**Crystals of space group P-43m that contain arsenic: band gaps**

I run PBEsol calculations in FLEUR MaX-R8.1 for 10 crystals of space group P-43m that contain arsenic, and the table shows the resulting band gaps. The mean atomic mass is taken from the formula, not from the calculations.

\begin{tabular}{lrr}
\hline
crystal & mean atomic mass (u) & band gap (eV) \\
\hline
In4AsP3 & 78.4 & 0.31 \\
In4AsN3 & 72.0 & 0.00 \\
Al4As3P & 45.5 & 1.23 \\
Ga4AsN3 & 49.5 & 0.00 \\
B4AsN3 & 20.0 & 0.41 \\
In4As3P & 89.4 & 0.00 \\
Li4Zn4AsP3 & 38.1 & 0.89 \\
Al4SbAs3 & 56.8 & 0.64 \\
In4As3N & 87.3 & 0.00 \\
AlIn3As4 & 83.9 & 0.21 \\
\hline
\end{tabular}

The mean band gap is 0.10 eV among the crystals that contain indium (there are 5) and 0.63 eV among the others. I see a tendency for the band gap to be smaller in crystals whose mean atomic mass is higher. In4AsP3 and Ga4AsN3 go against this: In4AsP3 has the higher mean atomic mass (78.4 u against 49.5 u), yet its band gap is larger, 0.31 eV against 0.00 eV.